## Results for crystals of space group Imm2: maximum lasting d-shell moment and Sommerfeld coefficient

Calculations with PBEsol+DMFT in w2dynamics have given us the maximum lasting d-shell moment and Sommerfeld coefficient of 10 crystals of space group Imm2, which are set out in the table below. Before these calculations, the crystal structures had been relaxed with r2SCAN. The DMFT results are for the paramagnetic state at 600 K. The mean atomic mass in the table is not a result of the calculations but follows directly from the formula.

| crystal | max. lasting moment of a d shell (μB) | Sommerfeld coefficient γ (mJ/(K²·mol of atoms)) | mean atomic mass (u) |
|---|---|---|---|
| HfTaMoC3 | 0.12 | 0.988 | 81.9 |
| ZrV2CN2 | 0.46 | 2.078 | 38.9 |
| HfTiS2 | 0.08 | 0.301 | 72.6 |
| NaTi2O4 | 0.11 | 0.463 | 26.1 |
| Ir3Ru | 0.14 | 2.654 | 169.4 |
| ZrMo2CN2 | 0.16 | 1.148 | 53.9 |
| ZrNb2CN2 | 0.08 | 0.806 | 52.8 |
| Al5CoPd3 | 0.30 | 1.381 | 57.0 |
| BaSrRu2O6 | 1.15 | 7.161 | 52.3 |
| HfWMoN3 | 0.17 | 1.397 | 83.4 |

Among these crystals, BaSrRu2O6 has the largest Sommerfeld coefficient, at 7.161 mJ/(K²·mol of atoms), while HfTiS2 has the smallest, at 0.301 mJ/(K²·mol of atoms). Looking across the table, the maximum lasting d-shell moment and the Sommerfeld coefficient mostly move together, so that a larger maximum lasting d-shell moment usually comes with a larger Sommerfeld coefficient. This tendency does not hold everywhere. Al5CoPd3 has a larger maximum lasting d-shell moment than Ir3Ru (0.30 μB against 0.14 μB), yet its Sommerfeld coefficient of 1.381 mJ/(K²·mol of atoms) is smaller than the 2.654 mJ/(K²·mol of atoms) of Ir3Ru.